Calculations with PBEsol in VASP 6.6.1 were carried out for 8 crystals of space group P4/mmm. The resulting volume per atom, net spin moment per atom and density are summarized in the table.

```
crystal,volume per atom (Å³),net moment per atom (μB),density (g/cm³)
Eu4Te2SeS,28.913,3.5,6.99
Fe5Co2Ni3,10.766,1.7,8.84
CrTlTe2,25.610,1.0,8.29
Mn2Ni9Pt,11.114,1.0,10.37
Sr4Fe3MoO12,11.439,0.5,5.85
SrFeSiO2,14.348,0.5,4.71
Al4CoNi2Rh,12.031,0.1,6.68
Y2TiAlO6,10.668,0.0,5.43
```

Values of the density range from 4.71 g/cm³ for SrFeSiO2 to 10.37 g/cm³ for Mn2Ni9Pt. In most cases, the net spin moment per atom is larger where the density is higher.

Counter to the trend, Mn2Ni9Pt shows a net spin moment per atom of 1.0 μB, which is smaller than the 3.5 μB found for Eu4Te2SeS, even though Mn2Ni9Pt has the higher density (10.37 g/cm³ against 6.99 g/cm³). Averaged over the 3 crystals that contain oxygen, the density is 5.33 g/cm³. For the other crystals, the average is 8.23 g/cm³.